### Minimum optical phonon frequency, Young's modulus and maximum zone-centre phonon frequency without LO shift in crystals of space group Cmmm

We use UPET 0.3.1 to calculate, with PET-OMAD-S, the minimum optical phonon frequency, Young's modulus and maximum zone-centre phonon frequency without LO shift of 12 crystals of space group Cmmm. The table collects the results. We obtain the mean atomic mass from the formula alone, not from the calculations.

```
crystal    mean atomic mass (u)  min. optical phonon at Γ (cm⁻¹)  Young's modulus (GPa)  max. phonon at Γ, no LO shift (cm⁻¹)
Sc7AlN8                   28.36                            156.8                  380.1                                 675.1
WSiGe                     94.85                            136.3                  366.9                                 383.9
Zr2HfNbN4                 63.73                             64.9                  358.1                                 564.0
Sc7GaN8                   31.03                             94.6                  356.2                                 654.4
Sc7InN8                   33.85                            120.9                  345.2                                 629.7
MoTe2O9                   41.26                           -416.4                  218.3                                 849.2
Al3Pd5                    76.63                             57.6                  177.4                                 355.9
Ta5Mo                    166.78                             77.5                  121.3                                 207.3
TaNbW2S8                  74.83                             50.5                  119.2                                 512.5
TiMoS4                    45.34                             65.3                  102.6                                 433.9
Al3Ag                     47.20                             92.0                   81.5                                 304.3
BaLaAl8                   49.21                             57.5                   45.7                                 363.0
```

Where the maximum zone-centre phonon frequency without LO shift is higher, the mean atomic mass tends to be lower. The tendency fails for WSiGe against Al3Ag: the maximum zone-centre phonon frequency without LO shift of WSiGe is higher (383.9 cm⁻¹ versus 304.3 cm⁻¹), and still its mean atomic mass is higher (94.85 u versus 47.20 u). Of all entries, MoTe2O9 shows the highest maximum zone-centre phonon frequency without LO shift (849.2 cm⁻¹), while Ta5Mo shows the lowest maximum zone-centre phonon frequency without LO shift (207.3 cm⁻¹). In this table, a negative frequency marks an imaginary mode. An imaginary mode tells us that the structure is not stable in this form.